Calculated band gap, ionisation energy and mean nearest-neighbour distance of films with (11-20) faces that contain phosphorus

Calculations with HSE06, carried out in the unnamed plane-wave code, provide the band gap, ionisation energy and mean nearest-neighbour distance of the 6 films with (11-20) faces that contain phosphorus listed in the table below.

```
crystal,crystal structure,film,band gap (eV),ionisation energy (eV),mean nearest-neighbour distance (Å)
ZnAlPS(11-20),R3m,13.4 Å,2.61,6.34,2.31
Al2Ga3SbP4(11-20),R3m,3.9 Å,2.53,5.99,2.32
MgZn2P2(11-20),P-3m1,3.9 Å,2.17,5.44,2.40
In4AsP3(11-20),P3m1,4.2 Å,2.65,5.96,2.50
InHgPSe(11-20),R3m,8.4 Å,1.69,5.85,2.52
BaAgP(11-20),P6_3/mmc,11.1 Å,0.81,3.64,2.76
```

The highest ionisation energy in the table belongs to ZnAlPS(11-20), at 6.34 eV, while the lowest is that of BaAgP(11-20), at 3.64 eV. In most cases, a larger mean nearest-neighbour distance is accompanied by a lower ionisation energy. Compared with MgZn2P2(11-20), In4AsP3(11-20) has the larger mean nearest-neighbour distance (2.50 Å against 2.40 Å) and nevertheless the higher ionisation energy (5.96 eV against 5.44 eV), contrary to the tendency.